### A table of crystals that contain cadmium with formation energy, Young's modulus and effective electron mass

The formation energy, Young's modulus and effective electron mass below are computed values. We got them with r2SCAN in the unnamed code, for 9 crystals that contain cadmium.

| crystal | formation energy (eV/atom) | Young's modulus (GPa) | electron mass (mₑ) |
|---|---|---|---|
| La4CdS6O (P6_3mc) | −2.43 | 82 | 6.73 |
| Zn5CdS3O3 (P3m1) | −1.13 | 77 | 0.15 |
| ZnCd3SeS3 (Amm2) | −0.83 | 53 | 0.14 |
| ZnCd5SeS5 (P31m) | −0.83 | 51 | 0.15 |
| MgCd3Se2S2 (Cmm2) | −0.98 | 46 | 0.17 |
| MgCd2Se2S (I-4m2) | −1.01 | 45 | 0.17 |
| ZnCdHgTe3 (P3m1) | −0.42 | 43 | 0.05 |
| Na2SrCdSb2 (Pmc2_1) | −0.77 | 41 | 0.10 |
| K4CdAsP (R3m) | −0.51 | 21 | 0.27 |

Now compare the formation energy with the Young's modulus. A higher formation energy mostly comes with a lower Young's modulus. Here's an exception. The formation energy of ZnCd3SeS3, −0.83 eV/atom, is higher than the −1.01 eV/atom of MgCd2Se2S. Even so, the Young's modulus of ZnCd3SeS3 is higher: 53 GPa, where MgCd2Se2S has 45 GPa.